Longitudinal speed of sound and Poisson's ratio across crystals that contain cobalt

I ran 10 crystals that contain cobalt through UPET 0.3.1 at the PET-OMat-S level. The table gives their longitudinal speed of sound and Poisson's ratio. The mean atomic mass only depends on the formula. It isn't one of the calculated values.

```
crystal,mean atomic mass (u),longitudinal speed of sound (km/s),Poisson's ratio
CoPdPt2Si4 (Pm),83.48,5.3,0.315
CoPt3Si4 (Cm),94.56,5.1,0.313
Fe3Co3Ni2 (Pmmm),57.72,5.4,0.324
Co5NiRu2 (P4/mmm),69.44,5.7,0.245
MnFeCoPd (Pmmm),69.03,5.3,0.337
Co3Pd3Pt2 (P4mm),110.78,4.5,0.307
CoNiPt (P3m1),104.24,5.0,0.298
Co3C (R-3c),47.20,6.3,0.336
Co5Ag6Au (P3m1),94.90,3.9,0.372
Hf3ZnGa3Co2 (P-6),103.10,4.5,0.297
```

If you sort by longitudinal speed of sound, the mean atomic mass mostly drops as you go. A higher longitudinal speed of sound tends to mean a lower mean atomic mass. CoNiPt and Co5Ag6Au go against this. CoNiPt has the higher longitudinal speed of sound of the two (5.0 km/s against 3.9 km/s), but its mean atomic mass is higher: 104.24 u against 94.90 u. For longitudinal speed of sound, Co3C is at the top with 6.3 km/s. Co5Ag6Au is at the bottom with 3.9 km/s.